# Data for crystals of space group P4mm that contain oxygen: formation energy and mean nearest-neighbour distance

The table below lists the formation energy and mean nearest-neighbour distance of 14 crystals of space group P4mm that contain oxygen, as calculated with MACE-MPA-0+D3(BJ) in MACE.

\begin{tabular}{lrr}
\hline
crystal & formation energy (eV/atom) & mean nearest-neighbour distance (Å) \\
\hline
Ba2Sr2ZrHf3O12 & -3.575 & 2.238 \\
SrCaHf2O6 & -3.560 & 2.139 \\
Ba2Sr2Zr3HfO12 & -3.492 & 2.253 \\
SrCaZr2O6 & -3.393 & 2.136 \\
SrCaTi2O6 & -3.355 & 2.048 \\
MgHfO3 & -3.065 & 2.013 \\
SrTi2PbO6 & -2.952 & 2.049 \\
CaZr3Pb2O9 & -2.875 & 2.135 \\
Ca2TiSnO6 & -2.843 & 2.044 \\
CaSnO3 & -2.380 & 2.105 \\
AlBiO3 & -2.339 & 1.942 \\
TiSnPb2O6 & -2.071 & 2.061 \\
ZnSn3O4 & -1.382 & 2.161 \\
CdPbO2 & -1.058 & 2.269 \\
\hline
\end{tabular}

The formation energy ranges from -3.575 eV/atom for Ba2Sr2ZrHf3O12 to -1.058 eV/atom for CdPbO2. No clear relation between the formation energy and the mean nearest-neighbour distance is seen in this table. For the 6 crystals that contain strontium, the mean formation energy is -3.388 eV/atom. For the remaining crystals it is -2.252 eV/atom. Along SrCaTi2O6 -3.355 eV/atom, SrCaZr2O6 -3.393 eV/atom, SrCaHf2O6 -3.560 eV/atom, where only one element moves down its group, each step is accompanied by a fall in the formation energy.